Computed volume per atom and elastic constant C12 for a set of crystals of space group P3m1

For 10 crystals of space group P3m1, the volume per atom and elastic constant C12 were determined by calculation. The method was PET-OMAD-S and the code was UPET 0.3.1.

```
crystal     volume per atom (Å³)  C12 (GPa)
GaInBN3                     10.8      271.3
TaVN                        11.7      140.9
ZrSiGeC                     18.1      113.2
Si5Ge2SnC4                  14.2       78.1
Ga5InP6                     21.0       53.1
Ge7C                        19.9       49.2
Zn3Cd3TeS5                  23.3       48.5
CdHg3TeS3                   27.3       45.5
CdSnPbSe3                   25.6       39.4
Mg2CdHgTe4                  33.9       32.9
```

In broad terms, the elastic constant C12 tends to be lower where the volume per atom is larger. Comparing ZrSiGeC with Si5Ge2SnC4 illustrates a departure from the trend. With a volume per atom of 18.1 Å³ against 14.2 Å³, ZrSiGeC might be expected to follow the pattern, yet its elastic constant C12 of 113.2 GPa is higher than the 78.1 GPa found for Si5Ge2SnC4. Averaged over the 4 crystals that contain cadmium, the elastic constant C12 is 41.6 GPa. For the other crystals the mean is 117.6 GPa.